For this report, the change in volume per atom and distance to the site's neighbours of 18 point defects in crystals that contain selenium were calculated with PBE+D3(BJ) using GPAW 26.7.0, and the results are collected in the following table.

\begin{tabular}{lrrrr}
\hline
crystal & crystal structure & defect & change in volume (\%) & mean distance to neighbours (Å) \\
\hline
Mo4Te2SeS5 & P3m1 & 25\% Bi & 8.318 & 2.709 \\
Mo2Se3S & P3m1 & I-doped, cell of 24 atoms & 3.269 & 2.768 \\
GaInTeSe & R3m & 14.3\% Br & 1.800 & 2.778 \\
Mo2SeS3 & Pmm2 & Te-doped, cell of 24 atoms & 1.705 & 2.683 \\
MoSeS & P-6m2 & Br-doped, cell of 24 atoms & 1.677 & 2.646 \\
ZrHfSe3S & P3m1 & Te-doped, cell of 24 atoms & 1.368 & 2.863 \\
Hf3TiSe8 & P2/m & Br-doped, cell of 24 atoms & 0.476 & 2.770 \\
NbWSe2S2 & P-6m2 & Mo-doped, cell of 24 atoms & -0.035 & 2.436 \\
ZrHfSe2S2 & P3m1 & Cl-doped, cell of 24 atoms & -0.062 & 2.669 \\
W2Se3S & P-3m1 & 25\% P & -0.239 & 2.412 \\
Sn3Se5S & P3m1 & Sb-doped, cell of 36 atoms & -0.306 & 2.761 \\
Al2Se2BrCl & Pmm2 & O-doped, −1.2\% biaxial strain in the (001) plane, cell of 24 atoms & -0.327 & 1.749 \\
Pt4TeSe5S2 & Cm & 25\% As & -0.762 & 2.540 \\
WMoSe2S2 & Pm & 25\% Cl & -1.006 & 2.527 \\
TiSnSeS3 & P3m1 & 8.33\% As & -1.463 & 2.605 \\
MoSe2 & P6\_3/mmc & 6.25\% P, −3\% biaxial strain in the (0001) plane & -1.834 & 2.391 \\
W3MoSe4S4 & P-6m2 & 25\% P & -1.999 & 2.417 \\
ZrHf3SeS7 & Cm & Nb-doped, cell of 24 atoms & -2.028 & 2.501 \\
\hline
\end{tabular}

Crystals with a larger distance to the site's neighbours tend to have a larger change in volume per atom as well, although this is a general tendency and not a strict rule. Not all crystals fit this pattern, as the case of Te-doped ZrHfSe3S and Mo4Te2SeS5 with 25% Bi shows: the distance to the site's neighbours of Te-doped ZrHfSe3S is larger (2.863 Å against 2.709 Å), while its change in volume per atom is smaller (1.368 % against 8.318 %). In terms of distance to the site's neighbours, Mo4Te2SeS5 with 25% Bi and Te-doped Mo2SeS3 are almost the same (2.709 Å against 2.683 Å), whereas their change in volume per atom is clearly different (8.318 % against 1.705 %). At 8.318 %, the change in volume per atom of Mo4Te2SeS5 with 25% Bi is the largest in the table, whereas Nb-doped ZrHf3SeS7 has the smallest change in volume per atom, with −2.028 %.